## Chlorine-doped crystals: substitution energy, distance to the site's neighbours and change in volume per atom

We look at 20 chlorine-doped crystals. Their substitution energy, distance to the site's neighbours and change in volume per atom were calculated with PET-OMat-S. The code was UPET.

```
crystal     crystal structure                                                                 defect  substitution energy (eV)  mean distance to neighbours (Å)  change in volume (%)
Mg2SeS                  P-4m2                                             Cl-doped, cell of 32 atoms                       0.1                            2.667                -0.372
LiFeP                  P4/nmm                                             Cl-doped, cell of 24 atoms                       1.6                            2.234                -0.069
Zn3SeS2                  P3m1                                             Cl-doped, cell of 48 atoms                       0.0                            2.676                 0.392
Mg2Zn2SeS3               P3m1   Cl-doped, +1.6% biaxial strain in the (0001) plane, cell of 32 atoms                       0.4                            2.667                 0.474
ZrSO                    P2_13                                             Cl-doped, cell of 24 atoms                      -0.3                            2.943                 0.492
Zr3HfSi4S4               I4mm                                             Cl-doped, cell of 24 atoms                       0.5                            2.767                 0.549
Ge2SnTe2Se               P3m1                                             Cl-doped, cell of 24 atoms                      -0.2                            3.077                 0.592
Mg3Cd3Se5S               P3m1                                             Cl-doped, cell of 48 atoms                      -0.1                            2.912                 0.609
Zn2GaAgSe4              I-42m                                             Cl-doped, cell of 32 atoms                       0.1                            2.764                 1.011
AgSnSe2                  R-3m                                             Cl-doped, cell of 28 atoms                      -0.8                            2.981                 1.019
MgCd2SeS2                  Cm  Cl-doped, −2.4% biaxial strain in the (11-20) plane, cell of 24 atoms                       0.1                            2.736                 1.526
ZnCu2GeS4              Pmn2_1                                             Cl-doped, cell of 32 atoms                       0.3                            2.552                 1.901
Cd4TeS3                  P3m1                                             Cl-doped, cell of 32 atoms                      -0.1                            2.887                 1.930
Hf4C3N                   R-3m                                             Cl-doped, cell of 32 atoms                       1.7                            2.493                 2.227
Zn2Cd2HgS5                R3m                                             Cl-doped, cell of 30 atoms                       0.0                            2.866                 2.305
Ti3NbC4                  R-3m                                             Cl-doped, cell of 32 atoms                       0.5                            2.390                 2.974
ZrHfC2                   R-3m                                             Cl-doped, cell of 28 atoms                      -0.1                            2.550                 2.980
ZrHfN2                    P-1                                             Cl-doped, cell of 32 atoms                       4.3                            2.550                 3.273
HfB2                   P6/mmm                                             Cl-doped, cell of 24 atoms                       7.2                            2.143                 4.388
KB6                     Pm-3m                                             Cl-doped, cell of 28 atoms                       1.0                            2.275                 5.628
```

Crystals with a larger distance to the site's neighbours mostly have a lower substitution energy. The tendency does not hold for Cl-doped Zr3HfSi4S4 and Cl-doped ZrHfC2. The distance to the site's neighbours is 2.767 Å for Cl-doped Zr3HfSi4S4 and 2.550 Å for Cl-doped ZrHfC2. The substitution energy is 0.5 eV for Cl-doped Zr3HfSi4S4 and -0.1 eV for Cl-doped ZrHfC2, so higher for Cl-doped Zr3HfSi4S4. Two conventions apply. The defects are neutral, and atoms are exchanged with the pure elements.